For 9 crystals of space group Cm, the table lists formation energy, density and volume per atom as calculated at the PET-OMat-S level in UPET 0.3.1. I did not calculate the mean atomic mass. It follows from the chemical formula.

```
crystal        formation energy (eV/atom)  density (g/cm³)  volume per atom (Å³)  mean atomic mass (u)
Al3GaIn2Sb6                        −0.121              4.8                32.170                    93
Ba4Y2ScGaSe10                      −1.776              4.9                30.556                    91
Ge2Sb2Se5                          −0.216              5.3                27.258                    87
Ge7Sn                               0.024              5.1                25.478                    78
Si8Ge3Sn                            0.058              3.5                22.285                    47
Sc2Nb2AgAu                         −0.121              8.3                19.369                    97
CoNi2Ag3                            0.380              9.5                14.538                    83
VW3Si7Ge                           −0.308              8.8                13.714                    73
ZrTa2W3C6                          −0.274             13.4                11.123                    90
```

- I find the largest value of density for ZrTa2W3C6, 13.4 g/cm³, and the smallest for Si8Ge3Sn, 3.5 g/cm³.
- As a rule, a higher density goes with a smaller volume per atom here, with some exceptions.
- Ba4Y2ScGaSe10 goes against this. Its density is higher than that of Si8Ge3Sn (4.9 g/cm³ against 3.5 g/cm³), yet its volume per atom is larger (30.556 Å³ against 22.285 Å³).
- Despite its larger volume per atom, Ba4Y2ScGaSe10 is denser than Si8Ge3Sn, because its atoms are heavier on average (91 u against 47 u). With density equal to mean atomic mass over volume per atom, the mass difference decides the comparison.